# Crystals that contain hafnium: calculated formation energy, volume per atom and maximum zone-centre phonon frequency without LO shift

Using MACE 0.3.16 at the MACE-MPA-0 level, we have calculated the formation energy, volume per atom and maximum zone-centre phonon frequency without LO shift of 20 crystals that contain hafnium. The results are collected in the table below.

```
crystal,structure,formation energy (eV/atom),volume per atom (Å³),"max. phonon at Γ, no LO shift (cm⁻¹)"
Zr4Hf3Sn,Pmm2,-0.113,22.68,123
HfWSe8,P422,-0.479,23.72,198
Rb4HfSe4,P-43m,-1.246,37.52,216
KYHf2Se6,Amm2,-1.268,28.91,224
HfPtSi,half-Heusler,-1.016,18.80,274
HfNiSi2,P4/mmm,-0.440,14.09,326
BaHf2PbS6,P4/mmm,-1.370,24.53,394
Hf3MoN2,Imm2,-1.074,14.78,527
HfTiNbN3,I4mm,-1.516,10.89,564
HfTi5N6,P-31m,-1.504,10.25,568
HfTa2CN2,P-3m1,-1.203,11.21,592
Hf3CrC2N2,P4mm,-1.093,11.47,595
HfTaNbC3,I4mm,-0.766,11.68,632
HfCo3C2,P6/mmm,-0.165,9.46,644
ZrHf4Pb5O15,Cmm2,-2.698,14.70,730
Ca2HfSnO6,I4/m,-2.933,13.10,784
CaHfAl2O6,I-42m,-3.194,10.02,787
SrCaHf4Sn2O12,I4/mmm,-3.055,14.32,799
CaZrHfPbO6,F-43m,-2.966,14.38,832
HfSi2CO8,P3,-2.475,15.30,1215
```

Of the crystals considered, HfSi2CO8 has the highest maximum zone-centre phonon frequency without LO shift, at 1215 cm⁻¹, whereas Zr4Hf3Sn has the lowest, at 123 cm⁻¹. On the whole, the data show an inverse tendency, with a lower maximum zone-centre phonon frequency without LO shift mostly found alongside a higher formation energy. One exception is HfCo3C2 relative to KYHf2Se6. The formation energy is −0.165 eV/atom for HfCo3C2 and −1.268 eV/atom for KYHf2Se6, but the maximum zone-centre phonon frequency without LO shift of HfCo3C2, 644 cm⁻¹, is higher than the 224 cm⁻¹ of KYHf2Se6. Averaged over the 6 crystals that contain oxygen, the maximum zone-centre phonon frequency without LO shift is 858 cm⁻¹. For the other crystals the mean is 420 cm⁻¹.